**The gap between filled and empty levels and change in volume per atom of sodium-doped crystals**

This table gives the gap between filled and empty levels and change in volume per atom of 19 sodium-doped crystals. The figures were calculated, using PBE within VASP 6.6.1.

| crystal | crystal structure | defect | gap between filled and empty levels (eV) | change in volume (%) |
|---|---|---|---|---|
| KYF4 | R-3m | Na-doped, cell of 24 atoms | 7.031 | -3.17 |
| Li3PO4 | Pmn2_1 | Na-doped, cell of 32 atoms | 5.734 | 2.91 |
| K2MgZnF6 | Fm-3m | Na-doped, cell of 30 atoms | 5.353 | -1.03 |
| LiAlO2 | P4_12_12 | Na-doped, cell of 32 atoms | 4.453 | 2.84 |
| LiNbO3 | R-3 | Na-doped, cell of 40 atoms | 3.953 | 2.17 |
| CaLiIrH6 | F-43m | Na-doped, cell of 36 atoms | 3.381 | 2.14 |
| Li16Nb2N8O | R-3 | Na-doped, cell of 27 atoms | 3.293 | 4.10 |
| KAuC2N2 | R-3 | Na-doped, cell of 36 atoms | 2.744 | -4.19 |
| K2TaNbO6 | Fm-3m | Na-doped, cell of 30 atoms | 1.793 | -0.62 |
| Li5PCl2 | P2/m | Na-doped, cell of 32 atoms | 1.666 | 2.47 |
| K2LiAgS2 | P-4m2 | Na-doped, cell of 24 atoms | 1.312 | -1.49 |
| Cu5Ag3O4 | P2/m | Na-doped, cell of 24 atoms | 0.455 | 0.40 |
| SrTi2PbO6 | P4mm | Na-doped, cell of 40 atoms | 0.000 | 7.30 |
| SnPb3Se4 | R-3m | Na-doped, cell of 32 atoms | 0.000 | -1.45 |
| Rb2Mg2BiSb | P4mm | Na-doped, cell of 24 atoms | 0.000 | 1.30 |
| Sn3Te2S | P-3m1 | Na-doped, cell of 24 atoms | 0.000 | -1.00 |
| Mg2ZnCdO4 | P4/mmm | Na-doped, cell of 32 atoms | 0.000 | 0.15 |
| SrTiO3 | cubic perovskite | Na-doped, cell of 40 atoms | 0.000 | -0.41 |
| CaCdF4 | P4/mmm | Na-doped, cell of 24 atoms | 0.000 | 0.28 |

The mean gap between filled and empty levels is 4.128 eV among the 3 crystals that contain fluorine and 1.799 eV among those that do not. In this table there is no clear relation between the gap between filled and empty levels and the change in volume per atom.